On the surface energy and mean nearest-neighbour distance of films that contain hafnium

For 14 films that contain hafnium, the table gives the surface energy and mean nearest-neighbour distance. The values come from calculations with MACE-MPA-0, carried out in MACE.

| crystal | crystal structure | film | surface energy (J/m²) | mean nearest-neighbour distance (Å) |
|---|---|---|---|---|
| HfAl3(100) | I4/mmm | 10.0 Å | 1.62 | 2.801 |
| Hf2CuPt(110) | P4/mmm | 4.7 Å | 1.45 | 2.715 |
| ZrHfSe4(11-20) | R-3m | 7.5 Å | 0.38 | 2.646 |
| HfCo(110) | CsCl type | 6.6 Å | 1.68 | 2.646 |
| HfTiSi2Ge2(100) | C2 | 4.3 Å | 1.21 | 2.587 |
| HfPtSi2(010) | Pmn2_1 | 11.5 Å | 1.67 | 2.550 |
| HfTiSi2(010) | P2_1/m | 3.7 Å | 1.80 | 2.543 |
| HfCoNiSi2(100) | I-4m2 | 5.5 Å | 2.20 | 2.346 |
| ZrHf5N6(100) | C2/m | 6.8 Å | 1.45 | 2.236 |
| Hf2Ta3C5(110) | I4/mmm | 6.8 Å | 1.95 | 2.194 |
| HfMoN2(11-20) | P-6m2 | 5.9 Å | 1.48 | 2.082 |
| ZrHfC2(11-20) | P-6m2 | 6.7 Å | 2.64 | 2.040 |
| ZrHfO4(010) | Pc | 5.2 Å | 0.85 | 2.022 |
| HfSiO4(110) | I4_1/amd | 4.6 Å | 1.23 | 1.737 |

Of all crystals in the table, ZrHfC2(11-20) has the highest surface energy, at 2.64 J/m². The lowest surface energy belongs to ZrHfSe4(11-20), at 0.38 J/m². In these data, the surface energy and the mean nearest-neighbour distance appear unrelated.